## Calculated density of states near the Fermi level and maximum atomic spin moment of films that contain silicon

Calculated values of density of states near the Fermi level and maximum atomic spin moment follow for 6 films that contain silicon. Method: r2SCAN. Program: VASP. Crystal structures were relaxed with PBEsol before these calculations.

\begin{tabular}{lrrrr}
\hline
crystal & crystal structure & film & DOS within 0.2 eV of the Fermi level (states/eV per atom) & max. spin moment of an atom (μB) \\
\hline
VSi2(0001) & – & 10 Å, V at the surface & 0.398 & 1.40 \\
MnSi(001) & P2\_13 & 8.9 Å & 0.557 & 3.20 \\
Fe2Si(11-20) & P-3m1 & 3.9 Å & 0.741 & 2.59 \\
VMo2Si5Ge(010) & Cm & 9.0 Å & 0.489 & 1.57 \\
TiVSi4(110) & F222 & 6.0 Å & 0.464 & 1.54 \\
CoRuSiGe(100) & P2\_1 & 9.3 Å & 0.474 & 0.91 \\
\hline
\end{tabular}

At the top of the range in density of states near the Fermi level stands Fe2Si(11-20), with 0.741 states/eV per atom. At the bottom stands VSi2(0001), with 0.398 states/eV per atom. As a rule, though with exceptions, a crystal with a larger maximum atomic spin moment here also has a higher density of states near the Fermi level. Not every pair follows the tendency. VSi2(0001) has a larger maximum atomic spin moment than CoRuSiGe(100) (1.40 μB and 0.91 μB), but its density of states near the Fermi level is lower (0.398 states/eV per atom and 0.474 states/eV per atom). Among the crystals, the 3 that contain vanadium average 0.450 states/eV per atom in density of states near the Fermi level. The others average 0.591 states/eV per atom.